The following values of outward shift of the neighbours and defect formation energy were obtained by calculation for 12 point defects in crystals that contain titanium. All calculations used PBEsol as implemented in VASP.

| crystal | crystal structure | defect | mean outward shift of neighbours (Å) | defect formation energy (eV) |
|---|---|---|---|---|
| Sc2TiAgN4 | P-6m2 | Ti-on-Ag antisite, cell of 32 atoms | -0.22 | -7.08 |
| TiNbO4 | Pmma | Ti-on-Nb antisite, cell of 24 atoms | -0.02 | -2.11 |
| TiTaAl6 | Cmmm | Ti-on-Ta antisite, cell of 32 atoms | -0.01 | -0.33 |
| Ti3Sb | Pm-3n | Ti-on-Sb antisite, cell of 32 atoms | -0.07 | -0.09 |
| TiSnPb2O6 | R3m | Sn-on-Pb antisite (site 1 of 2), cell of 30 atoms | -0.05 | 0.27 |
| TiTaB4 | P6/mmm | B vacancy, cell of 23 atoms | -0.01 | 1.34 |
| TiBe12 | I4/mmm | Be vacancy (10-fold site), cell of 25 atoms | -0.02 | 1.62 |
| TiTaAl4 | Amm2 | Al vacancy (site 2 of 4), cell of 35 atoms | -0.04 | 1.71 |
| Ti2GaC | P6_3/mmc | C vacancy, cell of 31 atoms | 0.06 | 3.11 |
| ZrTi3P2Te4 | – | P vacancy (next to 4 Ti and 2 Zr), sheet, cell of 19 atoms | 0.04 | 3.94 |
| BaSrZrTiO6 | F-43m | O vacancy, cell of 29 atoms | 0.10 | 6.04 |
| Ba2TiTaO6 | P4/mmm | O vacancy (next to 2 Ta), cell of 29 atoms | 0.00 | 6.75 |

A larger outward shift of the neighbours mostly goes together with a higher defect formation energy in this table. The Ti-on-Ta antisite in TiTaAl6 and the Al vacancy in TiTaAl4 do not follow the tendency. The outward shift of the neighbours is -0.01 Å for the Ti-on-Ta antisite in TiTaAl6 and -0.04 Å for the Al vacancy in TiTaAl4, so larger for the Ti-on-Ta antisite in TiTaAl6, while the defect formation energy of the Ti-on-Ta antisite in TiTaAl6 (-0.33 eV) is lower than that of the Al vacancy in TiTaAl4 (1.71 eV). Of all entries, the O vacancy in BaSrZrTiO6 has the largest outward shift of the neighbours (0.10 Å) and the Ti-on-Ag antisite in Sc2TiAgN4 the smallest (-0.22 Å). Energies are stated for neutral defects, where atoms are exchanged with the pure elements.